The 7 crystals of space group I2_12_12_1 that contain arsenic in the table below are compared by their volume per atom, formation energy and lattice parameter b. Every entry is a calculated value, obtained with SevenNet-l3i5 as implemented in SevenNet.

```
crystal   volume per atom (Å³)  formation energy (eV/atom)  b (Å)
GaInSbAs                  29.7                       -0.20   6.20
CdSiSbAs                  28.0                        0.00   6.24
GaInAsP                   25.1                       -0.31   5.84
AlInAsP                   25.0                       -0.41   5.85
ZnSnAsP                   24.7                       -0.21   5.85
ZnGeAsP                   21.9                       -0.20   5.64
GaInAsN                   19.0                       -0.05   5.43
```

- The largest lattice parameter b in the table belongs to CdSiSbAs (6.24 Å), the smallest to GaInAsN (5.43 Å).
- As a rule, though not without exceptions, the lattice parameter b rises with the volume per atom.
- One departure from the rule concerns GaInAsP and ZnSnAsP. Although GaInAsP has the larger volume per atom (25.1 Å³, compared with 24.7 Å³), its lattice parameter b of 5.84 Å is smaller than the 5.85 Å of ZnSnAsP.

Calculations of this kind cannot show whether all of these crystals can actually be made, and some of them exist only on paper.